Crystals of four elements compared by volume per atom, bulk modulus and Young's modulus

Using MACE 0.3.16 and the MACE-MPA-0 method, we computed the volume per atom, bulk modulus and Young's modulus for 8 crystals of four elements, and the table gathers them in one place.

```
crystal             volume per atom (Å³)  bulk modulus (GPa)  Young's modulus (GPa)
PdPt3Te3Se5 (R3)                  21.806                79.4                  75.40
BaCaTa2O6 (Fm-3m)                 13.546               177.2                 180.46
GeSnPb8C6 (F-43m)                 22.907                63.3                  62.34
YZrFe2Co2 (Imm2)                  15.049               117.4                 107.75
ZrHf2NiSi4 (Pm)                   16.239               136.9                 153.75
TiTaAl4Co6 (Pmm2)                 12.384               193.1                 209.12
MgZnCd2O4 (P1)                    14.454               102.4                  79.59
Ba2FeSnO6 (P4/mmm)                13.898               119.2                 172.91
```

Of all the crystals in the table, GeSnPb8C6 has the largest volume per atom, at 22.907 Å³, and TiTaAl4Co6 has the smallest, at 12.384 Å³. Crystals with a higher Young's modulus tend to have a smaller volume per atom.

The tendency does not hold everywhere. Compared with MgZnCd2O4, ZrHf2NiSi4 has a higher Young's modulus (153.75 GPa against 79.59 GPa) but a larger volume per atom (16.239 Å³ against 14.454 Å³). Of the crystals in the table, 3 contain oxygen. Their mean volume per atom is 13.966 Å³, against 17.677 Å³ for the others.